The table below lists electron affinity and ionisation energy for 9 films that contain lithium, all calculated with LDA in SIESTA. For the structures, we relied on a prior relaxation with PBE.

| crystal | crystal structure | film | electron affinity (eV) | ionisation energy (eV) |
|---|---|---|---|---|
| LiBiO3(11-20) | R-3c | 5.5 Å | 6.9 | 7.122 |
| Li2IrReO6(11-20) | R-3 | 5.1 Å | 4.9 | 5.265 |
| Li2CrO3(010) | Cc | 8.4 Å | 4.9 | 5.006 |
| Li3PSe2S2(100) | P-42_1m | 15.4 Å | 4.0 | 5.884 |
| Li2Zn2AsP(11-20) | R3m | 6.2 Å | 3.6 | 4.401 |
| Li2AlGaO4(010) | C2/m | 7.2 Å | 3.6 | 6.145 |
| Li3PS4(100) | I-42m | 11.2 Å | 3.6 | 5.678 |
| Na2LiGaAs2(110) | Cmce | 13.9 Å | 3.5 | 4.135 |
| LiTaO3(11-20) | R3c | 5.2 Å | 2.8 | 6.501 |

At one end of the ionisation energy range we find LiBiO3(11-20) with 7.122 eV, and at the other end Na2LiGaAs2(110) with 4.135 eV. For these crystals, the electron affinity does not follow the ionisation energy in any consistent way. Among the crystals that contain oxygen, 5 in number, the mean ionisation energy is 6.008 eV. For the other crystals it is 5.024 eV.